The table lists minimum optical phonon frequency, bulk modulus and density for 11 crystals that contain antimony. All values were calculated at the PBEsol level with VASP 6.6.1.

| crystal | min. optical phonon at Γ (cm⁻¹) | bulk modulus (GPa) | density (g/cm³) |
|---|---|---|---|
| InAuSb (P4/nmm) | 49.28 | 79.1 | 9.785 |
| Al4SbAsN2 (P-42m) | 108.92 | 100.9 | 4.154 |
| NaSbO3 (P4/mbm) | 103.13 | 148.8 | 5.476 |
| GaIn2SbAs2 (Cm) | 42.45 | 53.8 | 5.593 |
| NaSbTe2 (R-3m) | 83.16 | 31.2 | 5.377 |
| In4SbAsP2 (Pmm2) | 41.85 | 56.3 | 5.274 |
| LiSbTe2 (R-3m) | 68.24 | 35.4 | 5.823 |
| K2TaSbO6 (Fm-3m) | 139.94 | 185.4 | 6.281 |
| Ga3SbP2 (P3m1) | 49.21 | 69.5 | 4.779 |
| Al2BSbAs2 (I-4m2) | 56.24 | 76.1 | 4.327 |
| InB3Sb4 (P-43m) | 67.47 | 79.3 | 6.067 |

We see no clear pattern between density and bulk modulus in this set. Of all entries, InAuSb has the highest density, 9.785 g/cm³. Al4SbAsN2 has the lowest one, 4.154 g/cm³.

Some of these crystals exist only on paper. Calculations of this kind do not tell us which ones can be made.